PBE calculations in GPAW give the volume per atom and density shown below for 15 crystals that contain lead. The mean atomic mass is taken from the formula rather than computed.

```
crystal             volume per atom (Å³)  density (g/cm³)  mean atomic mass (u)
NiAuPb4 (I422)                     24.66             12.2                180.74
Ta6GaPb (Pm-3)                     18.50             15.3                170.33
HgPbTe2 (P-4m2)                    42.68              6.4                165.75
Pt3SnPbTeS (R3m)                   23.54             10.8                152.97
Pb2BrN (R-3m)                      24.30              8.7                127.08
CdPbTeS (P4/mmm)                   28.47              7.0                119.82
SrPbSe2 (R-3m)                     30.82              6.1                113.19
LiPb (CsCl type)                   22.60              7.9                107.07
Cu5AgPb2 (Amm2)                    16.98             10.3                105.00
CdPbO2 (P4/mmm)                    15.93              9.2                 87.90
Cr6GaPb (Pm-3)                     13.45              9.1                 73.61
Al3Pb (Cu3Au type)                 21.48              5.6                 72.04
Sr2HfPbO6 (Fm-3m)                  14.91              7.3                 65.69
Si3Ge2PbC2 (Cm)                    17.25              5.5                 57.59
Ba2Ti3PbO9 (P3m1)                  13.27              6.4                 51.30
```

- A higher mean atomic mass mostly goes with a larger volume per atom.
- This does not hold for Ta6GaPb and SrPbSe2. Although Ta6GaPb has the higher mean atomic mass (170.33 u against 113.19 u), its volume per atom of 18.50 Å³ is smaller than the 30.82 Å³ of SrPbSe2.
- For the 3 entries that contain tellurium, the mean volume per atom comes to 31.56 Å³, compared with 19.51 Å³ for the rest.

Measured volumes are usually slightly smaller than those from PBE, so its densities are usually slightly too low.